Below are the minimum optical phonon frequency, Poisson's ratio and longitudinal speed of sound of 7 crystals that contain titanium. None of these values is measured: each was calculated with SevenNet-l3i5, using SevenNet.

```json
[
  {"crystal": "Ti6VSiC4", "structure": "P-6m2", "min. optical phonon at Γ (cm⁻¹)": 59.8, "Poisson's ratio": 0.30, "longitudinal speed of sound (km/s)": 7.8},
  {"crystal": "TiPd7", "structure": "Fm-3m", "min. optical phonon at Γ (cm⁻¹)": -91.3, "Poisson's ratio": 0.36, "longitudinal speed of sound (km/s)": 5.0},
  {"crystal": "TiMo", "structure": "Cmmm", "min. optical phonon at Γ (cm⁻¹)": 108.0, "Poisson's ratio": 0.42, "longitudinal speed of sound (km/s)": 5.3},
  {"crystal": "Ca2TiVO6", "structure": "P4/mmm", "min. optical phonon at Γ (cm⁻¹)": -107.7, "Poisson's ratio": 0.32, "longitudinal speed of sound (km/s)": 8.2},
  {"crystal": "Hf2TiN2O", "structure": "I4/mmm", "min. optical phonon at Γ (cm⁻¹)": 97.9, "Poisson's ratio": 0.35, "longitudinal speed of sound (km/s)": 5.6},
  {"crystal": "TiMo3", "structure": "Cmmm", "min. optical phonon at Γ (cm⁻¹)": 84.3, "Poisson's ratio": 0.41, "longitudinal speed of sound (km/s)": 5.6},
  {"crystal": "HfTi2C3", "structure": "I4/mmm", "min. optical phonon at Γ (cm⁻¹)": 165.0, "Poisson's ratio": 0.21, "longitudinal speed of sound (km/s)": 7.8}
]
```

The Poisson's ratio and the longitudinal speed of sound broadly move in opposite directions. A crystal with a higher Poisson's ratio will usually have a lower longitudinal speed of sound, though not always. Ca2TiVO6 and HfTi2C3 go against this tendency. The Poisson's ratio is higher for Ca2TiVO6 (0.32) than for HfTi2C3 (0.21), whereas the longitudinal speed of sound of Ca2TiVO6, 8.2 km/s, is higher than that of HfTi2C3, 7.8 km/s.

The phonon table lists imaginary frequencies as negative numbers. If you find one, the structure as it stands is not stable.